**Density of states near the Fermi level and mean nearest-neighbour distance of crystals that contain vanadium**

Calculated quantities: density of states near the Fermi level and mean nearest-neighbour distance. Set: 8 crystals that contain vanadium. Method: LDA. Program: VASP 6.6.1. The mean atomic mass is not a calculated result. It follows directly from the chemical formula.

```json
[
  {"crystal": "V6AsN2", "structure": "P312", "DOS within 0.2 eV of the Fermi level (states/eV per atom)": 0.754, "mean nearest-neighbour distance (Å)": 2.0148, "mean atomic mass (u)": 45.40},
  {"crystal": "NbVC", "structure": "I-4m2", "DOS within 0.2 eV of the Fermi level (states/eV per atom)": 0.872, "mean nearest-neighbour distance (Å)": 2.0214, "mean atomic mass (u)": 51.95},
  {"crystal": "Zr6VTe2", "structure": "P-62m", "DOS within 0.2 eV of the Fermi level (states/eV per atom)": 0.828, "mean nearest-neighbour distance (Å)": 2.7963, "mean atomic mass (u)": 94.83},
  {"crystal": "V2N", "structure": "I4_1/amd", "DOS within 0.2 eV of the Fermi level (states/eV per atom)": 0.863, "mean nearest-neighbour distance (Å)": 1.9190, "mean atomic mass (u)": 38.63},
  {"crystal": "V3CN2", "structure": "R32", "DOS within 0.2 eV of the Fermi level (states/eV per atom)": 0.626, "mean nearest-neighbour distance (Å)": 2.0427, "mean atomic mass (u)": 32.14},
  {"crystal": "VMoN2", "structure": "P3m1", "DOS within 0.2 eV of the Fermi level (states/eV per atom)": 0.401, "mean nearest-neighbour distance (Å)": 2.0776, "mean atomic mass (u)": 43.73},
  {"crystal": "V2W3C2N3", "structure": "Pm", "DOS within 0.2 eV of the Fermi level (states/eV per atom)": 0.198, "mean nearest-neighbour distance (Å)": 2.1105, "mean atomic mass (u)": 71.94},
  {"crystal": "V3Ge", "structure": "Cu3Au type", "DOS within 0.2 eV of the Fermi level (states/eV per atom)": 1.144, "mean nearest-neighbour distance (Å)": 2.6241, "mean atomic mass (u)": 56.36}
]
```

The largest value of mean nearest-neighbour distance is found for Zr6VTe2, the smallest for V2N. The two values are 2.7963 Å and 1.9190 Å. The data show a tendency for a higher mean atomic mass to go with a larger mean nearest-neighbour distance. Compare V6AsN2 (mean atomic mass 45.40 u, mean nearest-neighbour distance 2.0148 Å) with V3CN2 (mean atomic mass 32.14 u, mean nearest-neighbour distance 2.0427 Å). Here the crystal with the higher mean atomic mass has the smaller mean nearest-neighbour distance.